## Crystals that contain cerium and their calculated density of states near the Fermi level, volume per atom and Fermi velocity

The following table summarizes the density of states near the Fermi level, volume per atom and Fermi velocity of 7 crystals that contain cerium, as calculated with GPAW 26.7.0 at the PBEsol level.

```
crystal             DOS within 0.2 eV of the Fermi level (states/eV per atom)  volume per atom (Å³)  mean Fermi velocity (×10⁵ m/s)
CePt (CsCl type)                                                          3.1                21.645                            1.80
CeHfN2 (P4/mmm)                                                           0.7                13.461                            4.09
CeTi (R-3m)                                                               2.6                20.774                            2.37
Ce3Ga (Cu3Au type)                                                        3.2                23.331                            1.36
CeN (rock salt)                                                           1.3                15.543                            2.30
CeZn2 (P6/mmm)                                                            2.0                18.998                            1.84
CePt (R-3m)                                                               1.6                18.887                            3.42
```

Among the crystals considered, Ce3Ga has the largest volume per atom, at 23.331 Å³, while the smallest volume per atom, 13.461 Å³, is obtained for CeHfN2. When the crystals are sorted by volume per atom, they appear in exactly the same order as when sorted by density of states near the Fermi level, without exception.